Densities of states near the Fermi level of crystals that contain silicon

Here we look at 13 crystals that contain silicon. The table shows their densities of states near the Fermi level. We calculated these values with LDA, using VASP 6.6.1. The structures used here were not relaxed with the same method. They were relaxed beforehand with PBEsol. The mean atomic mass is not a calculated result. It follows directly from the chemical formula.

| crystal | mean atomic mass (u) | DOS within 0.2 eV of the Fermi level (states/eV per atom) |
|---|---|---|
| WSi2 (I4/mmm) | 80.0 | 0.09 |
| ZrAuSiAs (P4/nmm) | 97.8 | 0.22 |
| Co2NiSi6 (P-3m1) | 38.3 | 0.23 |
| Pd2Ir2Si3Ge (Pm) | 94.3 | 0.24 |
| HfSi3Ge2C2 (P3m1) | 54.0 | 0.30 |
| ZrWSi4 (F222) | 64.6 | 0.31 |
| TiWSi4 (F222) | 57.3 | 0.34 |
| Au4SiPbBi2P2 (Amm2) | 150.3 | 0.36 |
| ZrTiSi4 (F222) | 41.9 | 0.36 |
| TiNiSi2 (Pmn2_1) | 40.7 | 0.37 |
| Au4SiGeSb4 (Amm2) | 137.6 | 0.37 |
| CoNiSi2 (P2_1) | 43.4 | 0.40 |
| ZrCo2Si2 (I4/mmm) | 53.1 | 0.52 |

The density of states near the Fermi level is highest for ZrCo2Si2. Its value is 0.52 states/eV per atom. The density of states near the Fermi level is lowest for WSi2. Its value is 0.09 states/eV per atom. The density of states near the Fermi level does not rise or fall in any clear way with the mean atomic mass. For these crystals, the two seem unrelated. The mean atomic mass hardly differs between HfSi3Ge2C2 (54.0 u) and ZrCo2Si2 (53.1 u). The density of states near the Fermi level differs clearly: 0.30 states/eV per atom for HfSi3Ge2C2, 0.52 states/eV per atom for ZrCo2Si2.